Calculation setup: PW91, code GPAW. The table gives minimum direct gap and mean nearest-neighbour distance for 16 crystals that contain calcium.

\begin{tabular}{lrrr}
\hline
crystal & structure & minimum direct gap (eV) & mean nearest-neighbour distance (Å) \\
\hline
CaPdBr6 & R-3 & 0.75 & 2.58 \\
CaPdCl6 & R-3 & 1.18 & 2.41 \\
CaPdF6 & R-3 & 2.08 & 1.98 \\
Sr2CaMoO6 & Fm-3m & 2.10 & 2.15 \\
SrCaSn2O6 & P4/mmm & 2.23 & 2.20 \\
CaSe & rock salt & 3.01 & 2.98 \\
CaS & rock salt & 3.20 & 2.85 \\
CaMgS2 & R-3m & 3.54 & 2.70 \\
CaO & rock salt & 4.08 & 2.42 \\
CaClF & P4/nmm & 5.66 & 2.57 \\
CaF2 & P4/mmm & 5.79 & 2.40 \\
CaF2 & Pmc2\_1 & 6.72 & 2.28 \\
CaF2 & rutile & 6.84 & 2.27 \\
SrCaF4 & R-3m & 7.05 & 2.41 \\
CaF2 & fluorite & 7.46 & 2.38 \\
CaF2 & Pnma & 7.53 & 2.33 \\
\hline
\end{tabular}

There is no discernible trend of minimum direct gap with mean nearest-neighbour distance among these entries. The mean nearest-neighbour distance of CaSe is the largest in the set (2.98 Å), and that of CaPdF6 is the smallest (1.98 Å).